Calculated band gap, volume per atom and density for crystals of space group P4mm that contain oxygen

For 11 crystals of space group P4mm that contain oxygen we computed the band gap, volume per atom and density with LDA in VASP 6.6.1, and the results are collected in the table. We list the mean atomic mass as well, but it is fixed by the formula and not computed in these runs. Band gaps calculated with LDA are usually smaller than measured ones. Measured volumes are usually slightly larger than those from LDA, and measured densities correspondingly slightly lower.

| crystal | band gap (eV) | volume per atom (Å³) | density (g/cm³) | mean atomic mass (u) |
|---|---|---|---|---|
| SrTiO3 | 1.8 | 11.55 | 5.3 | 37 |
| Ba2SrTi3O9 | 1.8 | 12.01 | 6.0 | 43 |
| NaSc2NbO6 | 1.8 | 12.54 | 4.0 | 30 |
| Sr2HfTiO6 | 2.5 | 12.54 | 6.6 | 50 |
| K2TaNbO6 | 1.5 | 12.58 | 5.9 | 45 |
| CaSnO3 | 1.7 | 12.94 | 5.3 | 41 |
| Ba2HfTiO6 | 2.5 | 13.16 | 7.5 | 60 |
| MgSnO3 | 1.4 | 13.22 | 4.8 | 38 |
| WTeO6 | 0.7 | 13.43 | 6.3 | 51 |
| BaSrHfSnO6 | 2.8 | 13.52 | 7.6 | 62 |
| CsBiO2 | 1.0 | 21.43 | 7.2 | 93 |

- There is a tendency in the table: a higher mean atomic mass mostly comes with a larger volume per atom.
- Compare Sr2HfTiO6 with MgSnO3. Although Sr2HfTiO6 has a higher mean atomic mass (50 u versus 38 u), its volume per atom is smaller (12.54 Å³ versus 13.22 Å³).
- CsBiO2 has the largest volume per atom in the table, at 21.43 Å³, and SrTiO3 has the smallest volume per atom, at 11.55 Å³.